# Shear modulus, bulk modulus and band gap computed for a set of crystals of space group C2/m

Using PBE+D3(BJ) in CP2K, we computed the shear modulus, bulk modulus and band gap of 7 crystals of space group C2/m. The table summarizes these results. The mean atomic mass follows from the composition. It is not an output of the calculations.

| crystal | shear modulus (GPa) | bulk modulus (GPa) | band gap (eV) | mean atomic mass (u) |
|---|---|---|---|---|
| Te | 10 | 45 | 0.000 | 127.60 |
| BiSbTe3 | 24 | 39 | 0.000 | 142.71 |
| GeSn2Se6 | 18 | 34 | 0.000 | 87.10 |
| InTe | 16 | 29 | 0.000 | 121.21 |
| Cs3I2Br | 8 | 13 | 3.799 | 122.07 |
| SbBr3 | 6 | 12 | 2.163 | 90.37 |
| BiBr3 | 6 | 11 | 2.636 | 112.17 |

We observe an inverse trend between the bulk modulus and the band gap. Exceptions may occur. The trend does not hold for Cs3I2Br and SbBr3. Cs3I2Br has a bulk modulus of 13 GPa, which is higher than the 12 GPa of SbBr3. Its band gap of 3.799 eV is still larger than the 2.163 eV of SbBr3.

Averaged over the 3 crystals that contain bromine, the bulk modulus is 12 GPa. The other crystals give a mean of 37 GPa. The bulk modulus reaches its maximum of 45 GPa for Te. Its minimum, 11 GPa, belongs to BiBr3.

The band gaps here come from PBE+D3(BJ). Such values are usually smaller than measured ones.